**Worked example: maximum atomic spin moment and formation energy of crystals that contain oxygen**

The following table contains calculated values of maximum atomic spin moment and formation energy for 14 crystals that contain oxygen. The calculations were carried out in GPAW with PBEsol. No calculation is needed for the mean atomic mass, since it follows from the formula of each crystal.

```json
[
  {"crystal": "Cd2Re2O7", "structure": "Fd-3m", "max. spin moment of an atom (μB)": 0.33, "mean atomic mass (u)": 64.5, "formation energy (eV/atom)": -1.3864},
  {"crystal": "V3RuO8", "structure": "C2/m", "max. spin moment of an atom (μB)": 0.44, "mean atomic mass (u)": 31.8, "formation energy (eV/atom)": -2.0623},
  {"crystal": "HfTiNbGeO8", "structure": "P222", "max. spin moment of an atom (μB)": 0.48, "mean atomic mass (u)": 43.3, "formation energy (eV/atom)": -2.7228},
  {"crystal": "VIr2RuO8", "structure": "Cmm2", "max. spin moment of an atom (μB)": 0.60, "mean atomic mass (u)": 55.4, "formation energy (eV/atom)": -1.3043},
  {"crystal": "Cu2SnO4", "structure": "spinel", "max. spin moment of an atom (μB)": 0.62, "mean atomic mass (u)": 44.3, "formation energy (eV/atom)": -0.8629},
  {"crystal": "Ti3InO6", "structure": "R3", "max. spin moment of an atom (μB)": 0.70, "mean atomic mass (u)": 35.4, "formation energy (eV/atom)": -2.5436},
  {"crystal": "TiV3O8", "structure": "P2/m", "max. spin moment of an atom (μB)": 1.11, "mean atomic mass (u)": 27.4, "formation energy (eV/atom)": -2.5365},
  {"crystal": "TiTaNbVO8", "structure": "Pmm2", "max. spin moment of an atom (μB)": 1.59, "mean atomic mass (u)": 41.7, "formation energy (eV/atom)": -2.6035},
  {"crystal": "ZnCoTeO", "structure": "P3m1", "max. spin moment of an atom (μB)": 2.11, "mean atomic mass (u)": 67.0, "formation energy (eV/atom)": -0.1553},
  {"crystal": "Sr3Fe2CoO6", "structure": "P4/mmm", "max. spin moment of an atom (μB)": 2.62, "mean atomic mass (u)": 44.1, "formation energy (eV/atom)": -1.9343},
  {"crystal": "FeRuBiSbO6", "structure": "R3", "max. spin moment of an atom (μB)": 3.51, "mean atomic mass (u)": 58.4, "formation energy (eV/atom)": -1.0803},
  {"crystal": "ScAlFe2O6", "structure": "R3", "max. spin moment of an atom (μB)": 3.58, "mean atomic mass (u)": 28.0, "formation energy (eV/atom)": -2.2641},
  {"crystal": "Ta2MnO6", "structure": "P4_2/mnm", "max. spin moment of an atom (μB)": 4.24, "mean atomic mass (u)": 57.0, "formation energy (eV/atom)": -2.5366},
  {"crystal": "TaMn2AlO6", "structure": "Fm-3m", "max. spin moment of an atom (μB)": 4.43, "mean atomic mass (u)": 41.4, "formation energy (eV/atom)": -1.9450}
]
```

From these values, no clear connection between maximum atomic spin moment and mean atomic mass can be drawn. The largest maximum atomic spin moment in the table is found for TaMn2AlO6 (4.43 μB), and the smallest maximum atomic spin moment for Cd2Re2O7 (0.33 μB).